The mean nearest-neighbour distance and lattice parameter c shown below were not measured but calculated, with rev-vdW-DF2 in CP2K 2026.2, for 9 crystals of space group Pmm2 that contain sulfur.

| crystal | mean nearest-neighbour distance (Å) | c (Å) |
|---|---|---|
| Mo2SeS3 | 2.44 | 5.575 |
| WMo3S8 | 2.42 | 5.509 |
| CdHg3TeS3 | 2.76 | 8.145 |
| Ti2ReWS8 | 2.40 | 5.643 |
| NbW2MoS8 | 2.42 | 5.567 |
| ReWMo2S8 | 2.41 | 5.511 |
| Hg3SnTeS3 | 2.79 | 8.283 |
| Nb2ReWS8 | 2.42 | 5.610 |
| V2ReWS8 | 2.37 | 5.468 |

The mean nearest-neighbour distance and the lattice parameter c generally go up together here: where the mean nearest-neighbour distance is larger, the lattice parameter c is usually larger too. We should not expect the rule to hold for every pair. For WMo3S8 and Ti2ReWS8, the mean nearest-neighbour distance values are 2.42 Å and 2.40 Å, so WMo3S8 has the larger one, but the lattice parameter c values are 5.509 Å and 5.643 Å, and the lattice parameter c of WMo3S8 is smaller. If we sort the table by mean nearest-neighbour distance, Hg3SnTeS3 comes out on top with 2.79 Å, and V2ReWS8 sits at the bottom with 2.37 Å.